Here are 9 point defects in crystals that contain chromium with their gap between filled and empty levels and defect formation energy. None of these numbers were measured. They come from r2SCAN calculations run in the unnamed code.

| crystal | crystal structure | defect | gap between filled and empty levels (eV) | defect formation energy (eV) |
|---|---|---|---|---|
| Cr2CdS4 | spinel | S vacancy, cell of 27 atoms | 0.99 | 3.2 |
| ZnCr2O4 | I4_1/amd | O vacancy, cell of 27 atoms | 1.76 | 5.3 |
| TaCr3Ag2S8 | R-3m | Cr-on-Ag antisite, cell of 28 atoms | 0.00 | -0.6 |
| KCrO2 | C2/m | H interstitial, cell of 33 atoms | 1.45 | 2.3 |
| LiCr3O8 | Pnnm | Cr vacancy (4-fold site), cell of 47 atoms | 0.07 | 9.3 |
| NaCrS2 | R-3m | Na vacancy, cell of 27 atoms | 0.00 | 2.9 |
| CrPb2O5 | C2/m | Pb vacancy (3-fold site), cell of 31 atoms | 1.49 | 4.2 |
| MgMnCr4Se8 | F-43m | Mg interstitial, cell of 29 atoms | 0.00 | 0.2 |
| CrCuS2 | R3m | H interstitial, cell of 29 atoms | 0.05 | 1.0 |

The defect formation energy and the gap between filled and empty levels tend to rise together. Where the defect formation energy is higher, the gap between filled and empty levels is usually larger too. The Cr vacancy in LiCr3O8 and the H interstitial in KCrO2 go against the trend. The defect formation energy is 9.3 eV for the Cr vacancy in LiCr3O8 and 2.3 eV for the H interstitial in KCrO2. But the gap between filled and empty levels is 0.07 eV for the Cr vacancy in LiCr3O8 and 1.45 eV for the H interstitial in KCrO2, so it is smaller for the Cr vacancy in LiCr3O8.

The Na vacancy in NaCrS2 breaks the pattern too when set beside the H interstitial in CrCuS2. It has the higher defect formation energy of the two, 2.9 eV against 1.0 eV. Its gap between filled and empty levels of 0.00 eV is still smaller than the 0.05 eV found for the H interstitial in CrCuS2. On average, the gap between filled and empty levels is 1.19 eV for the 4 crystals that contain oxygen, and 0.21 eV for the others. Two points about the defects. They are neutral, and their energies are for atoms exchanged with the pure elements.